**A table of distance to the site's neighbours, substitution energy and change in volume per atom for point defects in crystals that contain silicon**

This table gathers calculated values of distance to the site's neighbours, substitution energy and change in volume per atom for 10 point defects in crystals that contain silicon. The calculations used PET-OMat-S and were run in UPET 0.3.1.

| crystal | crystal structure | defect | mean distance to neighbours (Å) | substitution energy (eV) | change in volume (%) |
|---|---|---|---|---|---|
| Si7Ge | I-42m | P-doped, cell of 32 atoms | 2.3613 | 0.103 | -0.64 |
| FeSi | CsCl type | Co-doped, cell of 32 atoms | 2.4019 | 0.238 | 0.23 |
| Si8GeSn | R3m | Al-doped, cell of 40 atoms | 2.4177 | -0.264 | -0.96 |
| MoSi2 | P6_222 | Sb-doped, cell of 27 atoms | 2.7297 | 2.581 | 2.93 |
| PdSi | Pnma | Au-doped, cell of 32 atoms | 2.7354 | 1.398 | 1.02 |
| SiSn | R3m | Sb-doped, cell of 30 atoms | 2.7357 | 0.439 | 0.41 |
| NbSi2 | P6_422 | Zr-doped, cell of 27 atoms | 2.7660 | 0.145 | 1.26 |
| ZrTiSi4 | F222 | Hf-doped, cell of 36 atoms | 2.7702 | 0.166 | -0.29 |
| PtSi | Pnma | In-doped, cell of 32 atoms | 2.8040 | 3.248 | 2.35 |
| Zr2PtIr3Si4 | P-4m2 | Hf-doped, cell of 30 atoms | 3.1260 | 0.371 | -0.16 |

The change in volume per atom and the substitution energy broadly rise together: where the change in volume per atom is larger, the substitution energy is mostly higher. Zr-doped NbSi2 and Hf-doped Zr2PtIr3Si4 go against this trend: Zr-doped NbSi2 has the larger change in volume per atom of the two (1.26 % against -0.16 %), yet its substitution energy is lower (0.145 eV against 0.371 eV). In-doped PtSi shows the highest substitution energy in the table, at 3.248 eV, while Al-doped Si8GeSn shows the lowest, at -0.264 eV. The defects carry no charge, and their energies are taken relative to the pure elements as the source and sink of atoms.